Calculation results for crystals of space group Ama2, transverse speed of sound, volume per atom and shear modulus

Below are 12 crystals of space group Ama2. For each, the transverse speed of sound, volume per atom and shear modulus were calculated. The calculations used MACE-MPA-0 in MACE.

\begin{tabular}{lrrr}
\hline
crystal & transverse speed of sound (km/s) & volume per atom (Å³) & shear modulus (GPa) \\
\hline
Cr2MoSi & 3.97 & 12.6 & 118.68 \\
Ta2NbSb & 2.55 & 18.6 & 83.62 \\
Ni2CuSn & 2.36 & 13.4 & 52.02 \\
MgMn2Ir & 2.09 & 14.6 & 40.25 \\
AlCuTe2 & 1.98 & 28.2 & 19.89 \\
ZnAg2SnS4 & 1.76 & 23.6 & 14.42 \\
GaCd2AgO4 & 1.65 & 15.6 & 16.90 \\
In2CdTe2Se2 & 1.53 & 34.1 & 12.27 \\
AlInAg2Se4 & 1.50 & 27.2 & 11.62 \\
ZnCdSn2Sb4 & 1.37 & 34.2 & 10.23 \\
SnPb2Se4 & 1.23 & 31.1 & 9.84 \\
SnPb2Te4 & 0.81 & 37.7 & 4.26 \\
\hline
\end{tabular}

Where the shear modulus is higher, the volume per atom is mostly smaller. Ta2NbSb and MgMn2Ir break the tendency. With 83.62 GPa, the shear modulus of Ta2NbSb is higher than the 40.25 GPa of MgMn2Ir. Its volume per atom, 18.6 Å³, is larger than the 14.6 Å³ of MgMn2Ir. AlCuTe2 and ZnAg2SnS4 form another exception. AlCuTe2 has the higher shear modulus, 19.89 GPa against 14.42 GPa. Its volume per atom is nonetheless larger, 28.2 Å³ against 23.6 Å³.